13 nitrogen-doped crystals are listed below with their distance to the site's neighbours, substitution energy and change in volume per atom. All values were calculated with SevenNet-l3i5 in SevenNet.

```
crystal     crystal structure                                                              defect  mean distance to neighbours (Å)  substitution energy (eV)  change in volume (%)
CsO                      Immm                                           N-doped, cell of 32 atoms                            1.315                       2.5                 1.358
HfSnO4                   Cmmm                                           N-doped, cell of 24 atoms                            2.115                       4.8                 0.910
MgO                    I4/mmm  N-doped, −1.2% biaxial strain in the (001) plane, cell of 32 atoms                            2.121                       5.6                 0.802
KLaTi2O6               P4/mmm                                           N-doped, cell of 40 atoms                            1.873                       4.8                 0.617
HfO2                   P2_1/c                                           N-doped, cell of 24 atoms                            2.086                       5.4                 0.570
ScAlO3                    R32                                           N-doped, cell of 40 atoms                            1.976                       4.9                 0.472
Ba3ZrTi2O9               Cmm2                                           N-doped, cell of 30 atoms                            1.980                       5.0                 0.452
ZrTiO4                   C2/m                                           N-doped, cell of 36 atoms                            1.992                       4.7                 0.396
NbRuO4                   Cmmm                                           N-doped, cell of 24 atoms                            1.978                       2.9                 0.109
Ag2O                    Pn-3m                                           N-doped, cell of 24 atoms                            2.045                       2.9                -0.001
SrPd3O4                 Pm-3n                                           N-doped, cell of 32 atoms                            1.993                       2.8                -0.218
YTaC2                    R-3m                                           N-doped, cell of 28 atoms                            2.387                      -1.8                -0.308
Ga2CO                     R3m                                           N-doped, cell of 28 atoms                            2.000                       2.1                -1.641
```

The change in volume per atom and the distance to the site's neighbours show no consistent connection here. Range of the distance to the site's neighbours: from 1.315 Å for N-doped CsO to 2.387 Å for N-doped YTaC2.

Defects are neutral. Energies refer to atoms exchanged with the pure elements.